Crystals of space group R3 that contain oxygen, minimum direct gaps

Table of minimum direct gaps, calculated with vdW-DF-cx in SIESTA, covering 12 crystals of space group R3 that contain oxygen. All crystal structures had first been relaxed with PBE. Unlike the other columns, the mean atomic mass follows from the formula alone.

| crystal | minimum direct gap (eV) | mean atomic mass (u) |
|---|---|---|
| MgZn5O6 | 1.217 | 37.3 |
| LaSc2GaO6 | 4.361 | 39.5 |
| AlGaIn2O6 | 1.898 | 42.2 |
| MgZnSn2O6 | 1.911 | 42.3 |
| CaZnSn2O6 | 1.985 | 43.9 |
| ScGaIn2O6 | 2.197 | 44.0 |
| YGaIn2O6 | 2.039 | 48.4 |
| GaIn3O6 | 1.209 | 51.0 |
| ZnCdSn2O6 | 1.101 | 51.1 |
| LuGaIn2O6 | 1.877 | 57.0 |
| GaIn2BiO6 | 2.344 | 60.4 |
| In3BiO6 | 2.256 | 64.9 |

In this table the mean atomic mass and the minimum direct gap show no clear relation. The largest minimum direct gap in the table is that of LaSc2GaO6 (4.361 eV), the smallest that of ZnCdSn2O6 (1.101 eV).